Computed effective hole mass and density for a set of crystals that contain sulfur

Below are 6 crystals that contain sulfur. For each one, GPAW 26.7.0 calculations at the revPBE+D3(BJ) level give the effective hole mass and density shown.

```
crystal          hole mass (mₑ)  density (g/cm³)
CsLuS2 (R-3m)             0.526              5.7
RbLuS2 (R-3m)             0.513              5.3
KLuS2 (R-3m)              0.509              4.8
Be4SeS3 (P-43m)           0.426              3.0
BeHgS2 (P-4m2)            0.339              6.0
In4SeS3 (P3m1)            0.237              5.0
```

In this table the density does not follow the effective hole mass in any clear way. Go down the group in KLuS2 4.8 g/cm³, RbLuS2 5.3 g/cm³, CsLuS2 5.7 g/cm³, and the density increases each time. The density is highest for BeHgS2, at 6.0 g/cm³, and lowest for Be4SeS3, at 3.0 g/cm³.